## Crystals that contain magnesium: minimum direct gaps

Below are the minimum direct gaps of 10 crystals that contain magnesium, as calculated using B3LYP in VASP 6.6.1. Before these calculations, all structures had been relaxed using PBE. Unlike the other columns, the mean atomic mass is fixed by the formula and not calculated.

```
crystal    structure  mean atomic mass (u)  minimum direct gap (eV)
LiMgAlF6       P-31c                 19.14                     10.2
MgO        rock salt                 20.15                      6.7
MgHfO3          C2/m                 50.16                      5.9
MgZrAl2O6        R32                 26.55                      5.7
MgSi2GeO6         R3                 24.91                      5.3
MgS        rock salt                 28.18                      5.2
MgZnW2O8          P2                 48.78                      4.7
Mg2GeSnO6         R3                 33.59                      4.4
MgSe       rock salt                 51.64                      3.9
MgTe       rock salt                 75.95                      3.3
```

At the top of the range for minimum direct gap is LiMgAlF6, with 10.2 eV. At the bottom is MgTe, with 3.3 eV. On the whole, crystals with a higher mean atomic mass have a smaller minimum direct gap. Compare MgHfO3 with MgS: mean atomic mass 50.16 u against 28.18 u, minimum direct gap 5.9 eV against 5.2 eV. Here the higher mean atomic mass comes with a larger minimum direct gap, contrary to the tendency. The minimum direct gap decreases steadily down the group: MgO 6.7 eV, MgS 5.2 eV, MgSe 3.9 eV, MgTe 3.3 eV.